### Band gap and ionisation energy of films with (11-20) faces

The table contains 17 films with (11-20) faces together with their band gap and ionisation energy, which were calculated with r2SCAN in GPAW. The atomic positions and cell shapes came from an earlier relaxation with PBE.

| crystal | crystal structure | film | band gap (eV) | ionisation energy (eV) |
|---|---|---|---|---|
| Cd2AsCl(11-20) | P3m1 | 4.5 Å | 2.072 | 5.70 |
| Li2ICl(11-20) | R-3m | 10.0 Å | 4.244 | 6.05 |
| Mg3TeSeS(11-20) | P3m1 | 6.4 Å | 2.869 | 5.85 |
| Pb2SeS(11-20) | R-3m | 8.6 Å | 1.575 | 4.94 |
| Li3P(11-20) | P6_3/mmc | 6.3 Å | 1.319 | 4.22 |
| GaCuPCl(11-20) | R3m | 7.7 Å | 2.056 | 5.62 |
| LiBC(11-20) | P6_3/mmc | 6.9 Å | 1.310 | 4.60 |
| MgCdTe2(11-20) | P3m1 | 4.6 Å | 2.983 | 6.07 |
| AlGa2As2P(11-20) | P3m1 | 6.0 Å | 0.663 | 5.53 |
| Li4CdP2(11-20) | R-3m | 10.9 Å | 1.061 | 4.41 |
| GaInP2(11-20) | P3m1 | 8.1 Å | 1.963 | 5.67 |
| Zn2SeS(11-20) | P3m1 | 3.9 Å | 3.374 | 6.43 |
| GaAlAs2(11-20) | R3m | 6.1 Å | 0.606 | 5.46 |
| SiGe(11-20) | wurtzite | 5.9 Å, H-capped | 2.455 | 5.27 |
| GaInAsN(11-20) | P3m1 | 7.6 Å | 0.770 | 5.32 |
| CdGe2Te3(11-20) | – | 13 Å, Cd at the surface | 0.641 | 4.80 |
| GaAs(11-20) | wurtzite | 10.1 Å | 1.494 | 5.39 |

- The highest ionisation energy in the table was found for Zn2SeS(11-20), at 6.43 eV, while the lowest ionisation energy was that of Li3P(11-20), at 4.22 eV.
- Crystals with a higher ionisation energy tended to have a larger band gap as well.
- This did not hold for GaAlAs2(11-20) and Li3P(11-20). The ionisation energy of GaAlAs2(11-20) was higher, 5.46 eV against 4.22 eV, yet its band gap was smaller, 0.606 eV against 1.319 eV.
- Averaged over the 4 crystals that contain lithium, the ionisation energy was 4.82 eV. For the other crystals it was 5.54 eV.